Band gap and effective hole mass for a set of crystals that contain indium

Here we present band gap and effective hole mass for 12 crystals that contain indium, all calculated with WC in SIESTA 5.4.2.

| crystal | structure | band gap (eV) | hole mass (mₑ) |
|---|---|---|---|
| In5AsP4 | I-4m2 | 0.4 | 0.08 |
| InAlSb2 | I-42d | 0.6 | 0.09 |
| InTl2I3 | Cmmm | 0.9 | 0.34 |
| AlGa3In2N6 | P31m | 1.2 | 0.37 |
| ScIn5N6 | P31m | 0.7 | 0.37 |
| Sc2AlInN4 | P3m1 | 1.8 | 0.65 |
| ScGa2InSe6 | R3 | 0.4 | 0.68 |
| RbInS2 | I4/mcm | 2.1 | 0.73 |
| ScAlGaInSe6 | R3 | 0.8 | 0.94 |
| ScAlGaInS6 | R3 | 1.4 | 1.07 |
| AlGaIn2O6 | P-6m2 | 1.6 | 1.74 |
| ScInSi2O7 | C2 | 3.4 | 2.30 |

Crystals with a larger band gap tend to have a larger effective hole mass as well. For InTl2I3 and ScGa2InSe6 the pattern is reversed: InTl2I3 leads in band gap (0.9 eV against 0.4 eV), yet its effective hole mass is smaller (0.34 mₑ against 0.68 mₑ).